**Point defects in crystals that contain sulfur: gap between filled and empty levels and distance to the site's neighbours**

Listed are 12 point defects in crystals that contain sulfur and their gap between filled and empty levels and distance to the site's neighbours. The calculations used HSE06 and were carried out in VASP 6.6.1.

```json
[
  {"crystal": "RhSbS", "crystal structure": "P2_13", "defect": "12.5% Cl", "gap between filled and empty levels (eV)": 0.000, "mean distance to neighbours (Å)": 2.5578},
  {"crystal": "HgS", "crystal structure": "zinc blende", "defect": "12.5% Pb", "gap between filled and empty levels (eV)": 0.211, "mean distance to neighbours (Å)": 2.7780},
  {"crystal": "CdS", "crystal structure": "zinc blende", "defect": "12.5% I", "gap between filled and empty levels (eV)": 0.000, "mean distance to neighbours (Å)": 2.9977},
  {"crystal": "Cu2SiS3", "crystal structure": "Cc", "defect": "25% V", "gap between filled and empty levels (eV)": 0.916, "mean distance to neighbours (Å)": 2.2442},
  {"crystal": "AgGaS2", "crystal structure": "I-42d", "defect": "25% In", "gap between filled and empty levels (eV)": 2.066, "mean distance to neighbours (Å)": 2.4597},
  {"crystal": "SiS2", "crystal structure": "I-42d", "defect": "Ge-doped, cell of 48 atoms", "gap between filled and empty levels (eV)": 4.165, "mean distance to neighbours (Å)": 2.2211},
  {"crystal": "SnS2", "crystal structure": "Fd-3m", "defect": "12.5% Au", "gap between filled and empty levels (eV)": 0.000, "mean distance to neighbours (Å)": 2.4985},
  {"crystal": "SnS", "crystal structure": "Pnma", "defect": "Na-doped, cell of 32 atoms", "gap between filled and empty levels (eV)": 0.000, "mean distance to neighbours (Å)": 2.7998},
  {"crystal": "AgCSN", "crystal structure": "Pnnm", "defect": "25% Se", "gap between filled and empty levels (eV)": 3.271, "mean distance to neighbours (Å)": 1.8112},
  {"crystal": "Cd4Te3S", "crystal structure": "Pmm2", "defect": "Cl-doped, cell of 32 atoms", "gap between filled and empty levels (eV)": 0.000, "mean distance to neighbours (Å)": 2.8869},
  {"crystal": "Mg2AlAgS4", "crystal structure": "I-42m", "defect": "Fe-doped, cell of 64 atoms", "gap between filled and empty levels (eV)": 3.346, "mean distance to neighbours (Å)": 2.3881},
  {"crystal": "AlAgS2", "crystal structure": "P3m1", "defect": "12.5% Te", "gap between filled and empty levels (eV)": 2.010, "mean distance to neighbours (Å)": 2.6317}
]
```

The distance to the site's neighbours is largest for CdS with 12.5% I, at 2.9977 Å, and smallest for AgCSN with 25% Se, at 1.8112 Å. There is a broad trend in the table. A larger distance to the site's neighbours tends to go with a smaller gap between filled and empty levels, though not in every case. Compare HgS with 12.5% Pb with SnS2 with 12.5% Au. With 2.7780 Å against 2.4985 Å, HgS with 12.5% Pb has the larger distance to the site's neighbours. Its gap between filled and empty levels, however, is larger, at 0.211 eV against 0.000 eV. Taken as a group, the 4 crystals that contain silver have a mean distance to the site's neighbours of 2.3227 Å. The remaining crystals have a mean of 2.6230 Å.